# Table of densities of states near the Fermi level for crystals of space group P3m1 that contain sulfur

For 8 crystals of space group P3m1 that contain sulfur, the densities of states near the Fermi level were calculated with PBE, using PySCF, and are collected in the table. The geometries used here were obtained from an earlier relaxation with PBE+D3(BJ). The mean atomic mass is not a calculated result. It follows directly from the chemical formula.

\begin{tabular}{lrr}
\hline
crystal & mean atomic mass (u) & DOS within 0.2 eV of the Fermi level (states/eV per atom) \\
\hline
TiSeS & 53.0 & 0.25 \\
NbWSe2S2 & 83.1 & 0.46 \\
NbMoSe2S2 & 68.5 & 0.46 \\
ReMoSe2S2 & 84.0 & 0.48 \\
ReWTe3S & 130.8 & 0.51 \\
ReMoTe3S & 116.2 & 0.53 \\
NbWTe2S2 & 99.3 & 0.63 \\
NbWTeS3 & 83.4 & 0.72 \\
\hline
\end{tabular}

NbWTeS3 shows the highest density of states near the Fermi level of the table and TiSeS the lowest. Where the mean atomic mass is higher, the density of states near the Fermi level is usually higher too. One exception is given by ReWTe3S and NbWTeS3, with values of mean atomic mass of 130.8 u and 83.4 u and values of density of states near the Fermi level of 0.51 states/eV per atom and 0.72 states/eV per atom. Here the crystal with the higher mean atomic mass, ReWTe3S, has the lower density of states near the Fermi level.